### Crystals with the fluorite structure: mean nearest-neighbour distance and density

The following table gathers 6 crystals with the fluorite structure, together with their mean nearest-neighbour distance and density as calculated at the PBE+D2 level in Quantum ESPRESSO 7.5. Only the mean atomic mass stands apart here, as it is obtained from the formula and not from the calculations.

| crystal | mean nearest-neighbour distance (Å) | mean atomic mass (u) | density (g/cm³) |
|---|---|---|---|
| MoSi2 | 2.5042 | 50.7 | 5.2 |
| SrF2 | 2.5074 | 41.9 | 4.3 |
| SiO2 | 1.9727 | 20.0 | 4.2 |
| MnCl2 | 2.7471 | 41.9 | 3.3 |
| SrH2 | 2.5154 | 29.9 | 3.0 |
| SrCl2 | 3.0516 | 52.8 | 3.0 |

If you plot the mean nearest-neighbour distance against the density, most points follow a falling trend, so a higher density usually means a smaller mean nearest-neighbour distance. Contrary to this tendency, MoSi2 has a higher density than SiO2 (5.2 g/cm³ against 4.2 g/cm³), while its mean nearest-neighbour distance is larger (2.5042 Å against 1.9727 Å). Of all the crystals here, SrCl2 has the largest mean nearest-neighbour distance (3.0516 Å), while SiO2 has the smallest (1.9727 Å).